### Calculated volume per atom, density and formation energy of crystals of space group Cmcm

For 16 crystals of space group Cmcm, the volume per atom, density and formation energy were calculated with PBEsol, using VASP, and are given below. The mean atomic mass was taken from the formula and was not calculated.

```
crystal  mean atomic mass (u)  volume per atom (Å³)  density (g/cm³)  formation energy (eV/atom)
LiClO4                   17.7                  11.9              2.5                     -0.6722
K2FeO4                   28.3                  17.5              2.7                     -1.4537
MgAl2Cu                  35.5                  16.2              3.6                     -0.1850
K2NiAs2                  57.3                  25.7              3.7                     -0.4025
FePO4                    25.1                  10.8              3.9                     -1.8473
SnH4                     24.5                  10.3              4.0                      0.1556
FeCN2                    24.0                   9.7              4.1                      0.1591
VCdO3                    42.3                  16.1              4.4                     -1.8944
V3N5                     27.9                  10.3              4.5                     -0.6821
BaCu2S3                  60.1                  19.9              5.0                     -0.8219
CaCoSeO                  48.5                  15.5              5.2                     -1.3506
BaLuIO2                  94.2                  24.1              6.5                     -2.8851
TiCu                     55.7                  13.8              6.7                     -0.0423
Sr2AuN                   96.6                  22.8              7.0                     -0.6638
MnGa6                    67.6                  15.3              7.3                     -0.0742
Co6Ir                    78.0                  11.7             11.0                      0.2934
```

The calculated volume per atom was largest for K2NiAs2 (25.7 Å³) and smallest for FeCN2 (9.7 Å³). In most cases, a larger volume per atom went with a higher mean atomic mass. K2FeO4 and Co6Ir went against this. With a volume per atom of 17.5 Å³, K2FeO4 exceeded Co6Ir, at 11.7 Å³, yet the mean atomic mass of K2FeO4 was 28.3 u and thus lower than the 78.0 u of Co6Ir. In the comparison of LiClO4 with V3N5, the tendency was broken as well. The volume per atom of LiClO4 was larger than that of V3N5 (11.9 Å³ against 10.3 Å³), but its mean atomic mass was lower (17.7 u against 27.9 u). A pair with nearly equal volume per atom was LiClO4, at 11.9 Å³, and Co6Ir, at 11.7 Å³. The mean atomic mass was 17.7 u for the first and 78.0 u for the second.